## Films that contain sulfur: electron affinity, ionisation energy and band gap

I calculated the electron affinity, ionisation energy and band gap of 12 films that contain sulfur with PBEsol+D3, using SIESTA, and the table lists the results. Before these calculations I relaxed the crystal structures with a different method, PBEsol.

```
crystal           crystal structure                    film  electron affinity (eV)  ionisation energy (eV)  band gap (eV)
K2SBr2O5(11-20)                   –  12 Å, S at the surface                   3.122                    6.17          3.045
MgZnCd2S4(010)                   Cm                   6.0 Å                   3.539                    6.20          2.664
La2SO2(11-20)                 P-3m1                   6.0 Å                   1.457                    3.79          2.334
LiAlS2(11-20)                  P3m1                  11.3 Å                   3.592                    5.89          2.297
ZnCd2SeS2(100)                I-4m2                   4.1 Å                   3.463                    5.71          2.251
Zn2CdSe2S(11-20)               P3m1                   6.0 Å                   3.544                    5.70          2.152
CsLuS2(11-20)              P6_3/mmc                   5.9 Å                   1.730                    3.53          1.799
MgZn4S5(100)                    I-4                  12.8 Å                   4.191                    5.90          1.706
InAgS2(110)                   I-42d                   6.2 Å                   4.252                    5.87          1.616
Mg3ZnS4(11-20)                 R-3m                   9.1 Å                   3.601                    4.85          1.246
MgCd3S4(010)                 P2_1/m                   7.6 Å                   4.564                    5.12          0.557
CuBiS2(100)                    Pnma                  15.4 Å                   4.261                    4.53          0.267
```

On the whole, the band gap is smaller where the electron affinity is larger. The tendency does not hold for MgZnCd2S4(010) and CsLuS2(11-20): with 3.539 eV the electron affinity of MgZnCd2S4(010) is larger than the 1.730 eV of CsLuS2(11-20), while the band gap of MgZnCd2S4(010), 2.664 eV, is larger than that of CsLuS2(11-20), 1.799 eV. Compare MgZnCd2S4(010) and Mg3ZnS4(11-20): similar electron affinity, 3.539 eV and 3.601 eV, but distinctly different band gap, 2.664 eV and 1.246 eV. Of the crystals listed, K2SBr2O5(11-20) has the largest band gap, 3.045 eV, and CuBiS2(100) the smallest, 0.267 eV.